Calculated maximum zone-centre phonon frequency without LO shift, elastic constant C13 and minimum optical phonon frequency of crystals of space group P3m1

The table lists the maximum zone-centre phonon frequency without LO shift, elastic constant C13 and minimum optical phonon frequency of 14 crystals of space group P3m1, which I calculated with PET-OMat-S in UPET 0.3.1.

```
crystal	max. phonon at Γ, no LO shift (cm⁻¹)	C13 (GPa)	min. optical phonon at Γ (cm⁻¹)
InAgAu2Sn	130	55.0	25.1
Mn3Co2PtSb3	238	84.9	61.9
Hg8Se3S5	256	29.7	13.9
CoCuPdSn	269	75.9	97.5
Co2RhRu	272	123.8	118.5
MgZnPbSe3	285	27.5	12.7
Co2NiCu	295	96.2	88.1
Ni5Pt3Si4	374	125.5	47.9
In8Sb3As4N	463	27.1	19.2
ZrWC	610	124.6	141.5
NbW2C2N	720	160.7	136.4
NbSi2SnC2	862	80.8	49.4
Al2B2SbN3	963	112.9	38.2
YAl4BN6	1126	94.8	18.2
```

The elastic constant C13 and the minimum optical phonon frequency tend to go together: a higher elastic constant C13 mostly comes with a higher minimum optical phonon frequency. This does not hold for Al2B2SbN3 and CoCuPdSn. With 112.9 GPa against 75.9 GPa, Al2B2SbN3 has the higher elastic constant C13, yet its minimum optical phonon frequency is lower: 38.2 cm⁻¹ against 97.5 cm⁻¹. Ni5Pt3Si4 likewise does not follow the tendency when compared with Co2NiCu. Its elastic constant C13 is higher (125.5 GPa versus 96.2 GPa), but its minimum optical phonon frequency is lower (47.9 cm⁻¹ versus 88.1 cm⁻¹). The mean elastic constant C13 is 122.0 GPa for the 3 crystals that contain carbon and 77.6 GPa for the remaining ones. Co2RhRu and Ni5Pt3Si4 have nearly the same elastic constant C13 (123.8 GPa and 125.5 GPa) but clearly different minimum optical phonon frequencies (118.5 cm⁻¹ and 47.9 cm⁻¹). These calculations do not show whether all of these crystals can be made, and some of them exist only on paper.